**The mean nearest-neighbour distance and density of crystals that contain platinum**

Calculations with PET-MAD-S 1.6 in UPET provide the mean nearest-neighbour distance and density of the 21 crystals that contain platinum gathered in the table below. The mean atomic mass is listed alongside the calculated values, although it follows simply from the composition given by the formula.

```
crystal	structure	mean nearest-neighbour distance (Å)	mean atomic mass (u)	density (g/cm³)
Co2PtPbO4	P2/m	1.97	73.0	10.7
TiPtIr2Si4	Pm	2.43	92.5	10.3
Ti2PdPtSi4	Pm	2.46	63.7	7.1
HfPtSi2	Pmn2_1	2.58	107.4	11.6
CuPt	CsCl type	2.60	129.3	15.9
PtSe	rock salt	2.64	137.0	12.4
PtRh	P-3m1	2.69	149.0	16.8
Zn3AgPt4	I4/mmm	2.70	135.5	15.3
CuPt3	Pmmm	2.71	162.2	18.5
PtRh3	I4/mmm	2.71	126.0	14.8
ZrPtGe	P4_2/mmc	2.71	119.6	9.8
BaSrPt10	P6/mmm	2.76	181.3	15.9
PdPt	R-3m	2.77	150.8	16.6
AlPt7	Fm-3m	2.77	174.1	19.2
AgPt	P3m1	2.79	151.5	15.5
InPt5Pb	P4/mmm	2.81	185.3	17.0
PtBi	NiAs type	2.83	202.0	14.5
InPt3	Cu3Au type	2.84	175.0	18.0
ScPt	CsCl type	2.84	120.0	11.3
BaPtSb	P-6m2	2.96	151.4	8.4
La2AuPt	Amm2	3.07	167.5	10.6
```

The mean atomic mass and the mean nearest-neighbour distance tend to go together: where the mean atomic mass is higher, the mean nearest-neighbour distance is mostly larger as well. The tendency does not hold everywhere. Compared with ScPt, CuPt3 has the higher mean atomic mass (162.2 u against 120.0 u) but a mean nearest-neighbour distance that is smaller, 2.71 Å against 2.84 Å. The mean nearest-neighbour distances range from 1.97 Å for Co2PtPbO4 up to 3.07 Å for La2AuPt.